### Calculated surface energy and work function of films that contain tantalum

This table holds calculated surface energy and work function for 7 films that contain tantalum, obtained with LDA in Quantum ESPRESSO 7.5.

<table>
<tr><th>crystal</th><th>crystal structure</th><th>film</th><th>surface energy (J/m²)</th><th>work function (eV)</th></tr>
<tr><td>Ta2NbN3(010)</td><td>Ima2</td><td>8.9 Å</td><td>3.7</td><td>4.78</td></tr>
<tr><td>TaV2W3(010)</td><td>Cmmm</td><td>4.4 Å</td><td>3.2</td><td>4.89</td></tr>
<tr><td>TaW3(110)</td><td>Fm-3m</td><td>6.7 Å</td><td>3.6</td><td>5.07</td></tr>
<tr><td>TaC(110)</td><td>zinc blende</td><td>5.0 Å</td><td>2.5</td><td>4.28</td></tr>
<tr><td>TaN(11-20)</td><td>WC type</td><td>7.3 Å</td><td>3.7</td><td>4.66</td></tr>
<tr><td>TaAl2Ni(100)</td><td>I-4m2</td><td>5.6 Å</td><td>2.2</td><td>4.55</td></tr>
<tr><td>TaNb2CN2(010)</td><td>Immm</td><td>4.4 Å</td><td>1.7</td><td>3.61</td></tr>
</table>

The work function ranged from 3.61 eV for TaNb2CN2(010) to 5.07 eV for TaW3(110). On the whole, the surface energy rose with the work function, though not in every case. TaV2W3(010) and TaN(11-20) went against this. TaV2W3(010) had the larger work function, 4.89 eV against 4.66 eV, but its surface energy, 3.2 J/m², was lower than the 3.7 J/m² of TaN(11-20).